## Calculated minimum direct gap and effective electron mass for a set of crystals of three elements

We report the minimum direct gap and effective electron mass of 13 crystals of three elements. All values were obtained from PBE+D3(BJ) calculations performed with GPAW 26.7.0. The crystal structures entering these calculations had been optimized with PBEsol.

| crystal | minimum direct gap (eV) | electron mass (mₑ) |
|---|---|---|
| LiAlH4 (I4_1/a) | 3.84 | 0.5 |
| Zn3Se2S (P3m1) | 1.45 | 0.1 |
| RbAgO (I4/mmm) | 1.58 | 0.5 |
| CsAgO (I4/mmm) | 1.52 | 0.4 |
| Ca3PbO4 (C2/m) | 2.66 | 1.5 |
| MgPbS2 (Pmmn) | 1.51 | 0.3 |
| AlAsO4 (P3_221) | 4.08 | 0.6 |
| KCu3O2 (R-3m) | 1.56 | 1.4 |
| LiCu3O2 (R-3m) | 1.29 | 1.1 |
| ZnHg2Te3 (C2) | 0.77 | 0.2 |
| AlBiO4 (P3_221) | 1.35 | 0.6 |
| Cu3AuO2 (R-3m) | 0.45 | 1.0 |
| Si4PbC5 (P3m1) | 1.08 | 0.5 |

Of all entries, Ca3PbO4 shows the largest effective electron mass, 1.5 mₑ, whereas the effective electron mass of Zn3Se2S, 0.1 mₑ, is the smallest. The present results reveal no clear association between effective electron mass and minimum direct gap.